**Calculated net spin moments per atom for crystals that contain oxygen**

We calculated the net spin moments per atom of 7 crystals that contain oxygen with HSE12s, using the unnamed code. The results are collected in the table. Structure relaxation had been done in advance, with r2SCAN. The mean atomic mass was not a result of the calculations. It follows from the formula.

```
crystal             mean atomic mass (u)  net moment per atom (μB)
Ba2FePbO6 (Fm-3m)                   63.4                     0.400
CrAg2O2 (P-3m1)                     59.9                     0.569
VO2 (P4_2/mnm)                      27.6                     0.333
VO2 (Pbca)                          27.6                     0.333
TiV7O16 (P1)                        27.5                     0.292
TiVO4 (P2_12_12_1)                  27.1                     0.167
Ti5V3O16 (P1)                       27.0                     0.125
```

In most cases, the crystals with the higher mean atomic mass also showed the larger net spin moment per atom. The trend did not hold for Ba2FePbO6 and CrAg2O2: Ba2FePbO6 had the higher mean atomic mass (63.4 u, against 59.9 u for CrAg2O2), but its net spin moment per atom, 0.400 μB, was smaller than that of CrAg2O2, 0.569 μB.